Density of states near the Fermi level, maximum shift of a host atom and outward shift of the neighbours of zirconium vacancies, calculated values

Using PBEsol in VASP, we calculated the density of states near the Fermi level, maximum shift of a host atom and outward shift of the neighbours of 17 zirconium vacancies, which the table below summarizes.

\begin{tabular}{lrrrrr}
\hline
crystal & crystal structure & defect & DOS within 0.4 eV of the Fermi level (states/eV per atom) & max. shift of a host atom (Å) & mean outward shift of neighbours (Å) \\
\hline
Zr2CO & R-3m & Zr vacancy, cell of 27 atoms & 0.27 & 0.2 & 0.114 \\
Zr6C5N & P-3m1 & Zr vacancy (site 1 of 3), cell of 35 atoms & 0.21 & 0.2 & 0.139 \\
Zr2Hf2C3N & R-3m & Zr vacancy, cell of 31 atoms & 0.26 & 0.1 & 0.076 \\
ZrAlWC & P-6m2 & Zr vacancy, cell of 31 atoms & 0.54 & 0.1 & -0.018 \\
Zr2TaC3 & P-3m1 & Zr vacancy, cell of 23 atoms & 0.30 & 0.1 & 0.068 \\
Zr2Hf3CN4 & Cm & Zr vacancy (next to 6 N), cell of 29 atoms & 0.22 & 0.1 & 0.090 \\
ZrTa2C3 & I4/mmm & Zr vacancy, cell of 29 atoms & 0.27 & 0.1 & 0.023 \\
ScZr2InN4 & R3m & Zr vacancy (site 2 of 2), cell of 31 atoms & 0.13 & 0.1 & 0.107 \\
Zr4CN3 & P4/mmm & Zr vacancy (site 3 of 3), +2.4\% biaxial strain in the (001) plane, cell of 31 atoms & 0.26 & 0.1 & 0.093 \\
ZrP & rock salt & Zr vacancy, cell of 31 atoms & 0.43 & 0.1 & -0.085 \\
Zr5CN4 & R-3m & Zr vacancy (site 1 of 3), cell of 29 atoms & 0.24 & 0.1 & 0.108 \\
Zr2Hf2CN3 & R-3m & Zr vacancy, cell of 31 atoms & 0.24 & 0.1 & 0.089 \\
Zr2Al & P6\_3/mmc & Zr vacancy (11-fold site), cell of 35 atoms & 0.97 & 0.1 & -0.078 \\
ZrHfTiN3 & Imm2 & Zr vacancy, cell of 29 atoms & 0.31 & 0.1 & 0.055 \\
ZrNbCN & P4/mmm & Zr vacancy, +3.6\% biaxial strain in the (001) plane, cell of 31 atoms & 0.36 & 0.1 & 0.028 \\
MgZrInC & P-6m2 & Zr vacancy, cell of 31 atoms & 0.40 & 0.2 & 0.116 \\
Zr2Ti3N5 & C2/m & Zr vacancy, cell of 29 atoms & 0.32 & 0.1 & 0.036 \\
\hline
\end{tabular}

- The density of states near the Fermi level spans from 0.13 states/eV per atom for the Zr vacancy in ScZr2InN4 to 0.97 states/eV per atom for the Zr vacancy in Zr2Al.
- Crystals with a larger outward shift of the neighbours tend to have a lower density of states near the Fermi level.
- The Zr vacancy in MgZrInC departs from this trend. Its outward shift of the neighbours is larger than that of the Zr vacancy in Zr2Hf2C3N (0.116 Å against 0.076 Å), yet its density of states near the Fermi level is higher (0.40 states/eV per atom against 0.26 states/eV per atom).
- A second exception is found for the Zr vacancy in Zr2CO and the Zr vacancy in Zr2Hf3CN4. The Zr vacancy in Zr2CO has the larger outward shift of the neighbours of the two (0.114 Å against 0.090 Å), yet its density of states near the Fermi level is higher than that of the Zr vacancy in Zr2Hf3CN4 (0.27 states/eV per atom against 0.22 states/eV per atom).